The minimum direct gap, formation energy and effective electron mass of 7 crystals that contain silicon were calculated with PBE. The program was CP2K 2026.2. The results are in the table.

```
crystal    structure  minimum direct gap (eV)  formation energy (eV/atom)  electron mass (mₑ)
SiGeSn2O8       C2/m                    0.953                     -1.6375                 0.2
Hf3Si3N8        Imm2                    1.413                     -1.1332                 0.5
Si2SnCO8        Immm                    2.400                     -1.2611                 0.3
SiGeO4          Pnc2                    2.758                     -1.9604                 0.3
TaInSi2O8      I-4m2                    3.764                     -2.4249                 1.5
BaSi3GeO9      P-6c2                    4.091                     -2.5676                 0.5
Sc2Si2O7        C2/m                    4.443                     -3.1181                 2.1
```

Of all the crystals, Hf3Si3N8 has the highest formation energy. It is -1.1332 eV/atom. At the other end stands Sc2Si2O7, with -3.1181 eV/atom. As a rule, the formation energy is lower in the crystals whose minimum direct gap is larger. The rule is not strict. Hf3Si3N8 has a larger minimum direct gap than SiGeSn2O8 (1.413 eV against 0.953 eV). Yet its formation energy is higher: -1.1332 eV/atom against -1.6375 eV/atom. These calculations do not show whether all of these crystals can be made. Some exist only on paper.